For 13 point defects in crystals that contain silicon I calculated the distance to the site's neighbours and change in volume per atom with PET-OMat-S, running the calculations in UPET 0.3.1. The results are in the table that follows.

| crystal | crystal structure | defect | mean distance to neighbours (Å) | change in volume (%) |
|---|---|---|---|---|
| RuSi | P2_13 | 12.5% Fe | 2.6606 | −1.952 |
| Si5Sn3 | R3m | Sb-doped, +1.6% biaxial strain in the (0001) plane, cell of 32 atoms | 2.6789 | 0.723 |
| ZrHfSi2O8 | I-4m2 | 16.7% Fe | 1.8183 | 2.256 |
| Si3N4 | P6_3/m | 12.5% O | 1.8155 | 1.840 |
| WSiGe | P4/nmm | Ni-doped, cell of 24 atoms | 2.6248 | −0.193 |
| WSi2 | I4/mmm | 5.56% Ga, −0.5% biaxial strain in the (001) plane | 2.6438 | 0.567 |
| BaSi2 | Pnma | Na-doped, cell of 24 atoms | 2.9694 | 0.812 |
| CoNi2PtSi4 | Pm | 25% Ga | 2.5335 | 3.091 |
| ZrSiO4 | Imm2 | 25% Sb, −1.5% biaxial strain in the (110) plane | 1.9848 | −1.132 |
| Ti2Pd3Si2 | R3m | 25% Ge | 2.8810 | 0.762 |
| Ti2Si3C5 | P3m1 | In-doped, cell of 30 atoms | 2.2143 | 1.704 |
| Si3Ge | Cm | 11.1% B | 2.1250 | −6.770 |
| Mo2Si3C5 | R3m | In-doped, cell of 40 atoms | 2.1479 | 2.423 |

If I sort the crystals by distance to the site's neighbours, the changes in volume per atom show no clear pattern along the list. The distance to the site's neighbours ranges from 1.8155 Å for Si3N4 with 12.5% O to 2.9694 Å for Na-doped BaSi2. Compare Si3Ge with 11.1% B with In-doped Mo2Si3C5. With 2.1250 Å and 2.1479 Å, the two are almost alike in distance to the site's neighbours, yet the change in volume per atom is −6.770 % for Si3Ge with 11.1% B and 2.423 % for In-doped Mo2Si3C5.